**Change in volume per atom and substitution energy across gallium-doped crystals that contain germanium**

Below are r2SCAN+rVV10 values of change in volume per atom and substitution energy for 7 gallium-doped crystals that contain germanium, obtained with the unnamed code.

\begin{tabular}{lrrrr}
\hline
crystal & crystal structure & defect & change in volume (\%) & substitution energy (eV) \\
\hline
GeSb2Te3S & R3m & Ga-doped, cell of 28 atoms & -0.8 & -0.2 \\
PdGeS3 & C2/m & Ga-doped, cell of 30 atoms & -1.2 & 0.0 \\
Ti3NbSi2Ge2 & Pm & Ga-doped, cell of 32 atoms & 0.3 & 0.2 \\
ZnAg2GeTe4 & I-4 & Ga-doped, cell of 32 atoms & -0.3 & -0.6 \\
Si2Ge & P-3m1 & Ga-doped, −1.2\% biaxial strain in the (0001) plane, cell of 54 atoms & 0.2 & 0.3 \\
CaNiGe & P4/nmm & Ga-doped, cell of 24 atoms & 0.5 & 0.4 \\
Ge3SnSe3S & Pm & Ga-doped, cell of 32 atoms & 0.1 & 0.1 \\
\hline
\end{tabular}

Where the substitution energy is higher, the change in volume per atom is usually larger too. An exception is Ga-doped PdGeS3: its substitution energy is higher than that of Ga-doped ZnAg2GeTe4 (0.0 eV against −0.6 eV), yet its change in volume per atom is smaller (−1.2 % against −0.3 %). Ga-doped CaNiGe has the highest substitution energy (0.4 eV), Ga-doped ZnAg2GeTe4 the lowest (−0.6 eV). Energies are given for neutral defects, referenced to the pure elements for exchanged atoms.